### Calculated density of states near the Fermi level and work function of films with (010) faces

Calculated density of states near the Fermi level and work function are given for 17 films with (010) faces, using PBEsol as implemented in VASP 6.6.1. Prior to these calculations, the geometries were relaxed using PBE.

\begin{tabular}{lrrrr}
\hline
crystal & crystal structure & film & DOS within 0.2 eV of the Fermi level (states/eV per atom) & work function (eV) \\
\hline
Ca6MgAu(010) & C2/m & 8.7 Å & 1.00 & 2.84 \\
Nb3CN2(010) & Immm & 8.8 Å & 0.51 & 3.39 \\
LaNiC2(010) & – & 9 Å, C at the surface & 0.48 & 3.45 \\
ZrHfSi2(010) & – & 11 Å, Zr at the surface & 0.67 & 3.92 \\
TiPtSi2(010) & Pmn2\_1 & 11.3 Å & 0.76 & 4.04 \\
AuPdSn8(010) & C222 & 11.7 Å & 0.45 & 4.09 \\
CoNiGe2(010) & Pmc2\_1 & 5.9 Å & 0.47 & 4.42 \\
GaAlSb2(010) & Cm & 8.2 Å & 0.33 & 4.47 \\
TiSi2(010) & Fddd & 4.1 Å & 0.77 & 4.49 \\
VNiPt(010) & Imm2 & 5.5 Å & 1.70 & 4.58 \\
WMo(010) & Cmmm & 11.2 Å & 0.75 & 4.71 \\
Fe3CoNiPt(010) & Amm2 & 7.4 Å & 1.11 & 4.76 \\
NiPtGe2(010) & Pmc2\_1 & 18.2 Å & 0.45 & 4.80 \\
CoTe2(010) & Pnnm & 9.4 Å & 0.77 & 4.81 \\
NiPtRu2(010) & C2/m & 8.1 Å & 1.75 & 4.87 \\
WP2(010) & Cmc2\_1 & 11.2 Å & 0.39 & 4.93 \\
CuSe2(010) & Pnnm & 15.6 Å & 0.56 & 5.11 \\
\hline
\end{tabular}

Across these crystals, work function does not follow density of states near the Fermi level in any evident way. We find the smallest work function for Ca6MgAu(010), 2.84 eV, and the largest for CuSe2(010), 5.11 eV.